Calculated elastic constant C44, Poisson's ratio and shear modulus for a set of crystals of two elements

Using LDA within CP2K, we calculated the elastic constant C44, Poisson's ratio and shear modulus of 15 crystals of two elements. The results are collected in the table.

```
crystal    structure  C44 (GPa)  Poisson's ratio  shear modulus (GPa)
BiI3           P-31m          5             0.28                 6.44
LaBi       rock salt         18             0.27                31.66
CuSe     zinc blende         18             0.44                11.53
HgO        rock salt         20             0.46                11.06
CaTl3     Cu3Au type         21             0.33                16.20
NiTe2           Pa-3         39             0.31                41.19
SnS2           Fd-3m         39             0.23                30.47
CoGe2       fluorite         42             0.37                41.43
CaGe2           R-3m         45             0.23                37.79
GeSe             R3m         47             0.23                36.45
LaN        rock salt         74             0.27                75.88
NiSe       rock salt         75             0.37                41.48
BAs      zinc blende        157             0.14               135.44
GaN      zinc blende        157             0.27               109.97
ZrC        rock salt        163             0.21               179.59
```

Of all entries, ZrC shows the highest shear modulus, 179.59 GPa, whereas the shear modulus of BiI3, 6.44 GPa, is the lowest. The elastic constant C44 generally follows the shear modulus, being higher in crystals whose shear modulus is higher. One departure from the trend concerns LaBi and CaTl3: the shear modulus of LaBi is higher (31.66 GPa versus 16.20 GPa), yet its elastic constant C44 (18 GPa) is lower than that of CaTl3 (21 GPa).